## Crystals of two elements: maximum zone-centre phonon frequency without LO shift and density of states near the Fermi level

Here 13 crystals of two elements are set side by side by their maximum zone-centre phonon frequency without LO shift and density of states near the Fermi level. Every value was computed with vdW-DF-cx using VASP.

| crystal | structure | max. phonon at Γ, no LO shift (cm⁻¹) | DOS within 0.2 eV of the Fermi level (states/eV per atom) |
|---|---|---|---|
| HfB2 | P6/mmm | 818.0 | 0.10 |
| NbN | WC type | 551.7 | 0.11 |
| MnB2 | P6/mmm | 871.6 | 0.32 |
| TaB2 | P6/mmm | 812.0 | 0.33 |
| AlCo | CsCl type | 338.5 | 0.41 |
| InSe | rock salt | 101.6 | 0.49 |
| NbMo | CsCl type | 260.2 | 0.59 |
| NiTe | NiAs type | 210.2 | 0.60 |
| GaRu | CsCl type | 222.4 | 0.87 |
| MnAl | CsCl type | 344.1 | 1.03 |
| TaRu | CsCl type | 146.1 | 1.50 |
| NiMo | CsCl type | 69.4 | 1.54 |
| FeNi | CsCl type | 213.9 | 1.57 |

The maximum zone-centre phonon frequency without LO shift and the density of states near the Fermi level tend to pull in opposite directions: where the maximum zone-centre phonon frequency without LO shift is higher, the density of states near the Fermi level is usually lower. The comparison between MnAl and InSe breaks the pattern. The maximum zone-centre phonon frequency without LO shift is 344.1 cm⁻¹ for MnAl and 101.6 cm⁻¹ for InSe, but the density of states near the Fermi level of MnAl, 1.03 states/eV per atom, is higher than the 0.49 states/eV per atom found for InSe. A second exception involves FeNi and TaRu: FeNi has the higher maximum zone-centre phonon frequency without LO shift, 213.9 cm⁻¹ against 146.1 cm⁻¹, yet its density of states near the Fermi level is higher, at 1.57 states/eV per atom compared with 1.50 states/eV per atom for TaRu. Among the 3 entries that contain boron, the mean maximum zone-centre phonon frequency without LO shift is 833.9 cm⁻¹, while for the others it is 245.8 cm⁻¹.